## Calculated band gaps of crystals of two elements

The table lists the band gaps of 12 crystals of two elements, as calculated with G0W0@LDA in ABINIT. The calculations were performed on structures previously relaxed at the LDA level. The mean atomic mass given in the table is derived from the formula, not from the calculations.

```
crystal    structure  mean atomic mass (u)  band gap (eV)
GaAs     zinc blende                  72.3            1.2
SnO2           Fd-3m                  50.2            4.3
SiO2          rutile                  20.0            8.3
AlN        NiAs type                  20.5            6.5
AlAs        wurtzite                  51.0            2.2
GaN         wurtzite                  41.9            3.5
SnC      zinc blende                  65.4            1.6
SiC      zinc blende                  20.0            2.3
MgF2          rutile                  20.8           12.1
ZnO         wurtzite                  40.7            2.6
MgO         wurtzite                  20.2            6.3
HfS2        P4_2/nmc                  80.9            1.4
```

Among the crystals listed, MgF2 has the largest band gap, at 12.1 eV, and GaAs the smallest, at 1.2 eV. Crystals with a higher mean atomic mass tend to have a smaller band gap. An exception is formed by MgF2 and SiC: the mean atomic mass of MgF2 (20.8 u) is higher than that of SiC (20.0 u), yet its band gap (12.1 eV) is larger than that of SiC (2.3 eV). Although AlN and MgF2 have almost equal mean atomic masses, 20.5 u and 20.8 u, their band gaps are clearly different, at 6.5 eV and 12.1 eV.